Listed below are the mean nearest-neighbour distance and surface energy of 13 films that contain gold. All values were calculated with PET-OMAD-S using UPET.

```
crystal,crystal structure,film,mean nearest-neighbour distance (Å),surface energy (J/m²)
In2AuSb3(010),Imm2,14.0 Å,2.7282,0.35
AuSn4(010),Ccce,11.8 Å,2.8306,0.41
AuRhPb4(100),I422,10.7 Å,2.8100,0.45
SrAu2As2(100),P4/nmm,4.5 Å,2.6466,0.53
Li3AuS2(010),Ibam,11.2 Å,2.3645,0.59
CuAuSnBi(11-20),P3m1,6.5 Å,2.6591,0.69
CuAuSn2(11-20),P-3m1,4.2 Å,2.5938,0.81
HfCdAu2Sn2(11-20),R3m,4.6 Å,2.7357,1.04
NiAu3(111),Cu3Au type,6.9 Å,2.7190,1.18
YAuSn(110),half-Heusler,9.4 Å,2.8115,1.28
CuAu(110),P4/mmm,10.1 Å,2.6465,1.42
AuPd(10-10),R-3m,6.5 Å,2.7261,1.51
AgAuPt2(010),C2/m,7.0 Å,2.6789,1.72
```

The surface energy and the mean nearest-neighbour distance do not appear to be related in any clear way here. Among the crystals listed, the surface energy is highest for AgAuPt2(010) at 1.72 J/m² and lowest for In2AuSb3(010) at 0.35 J/m².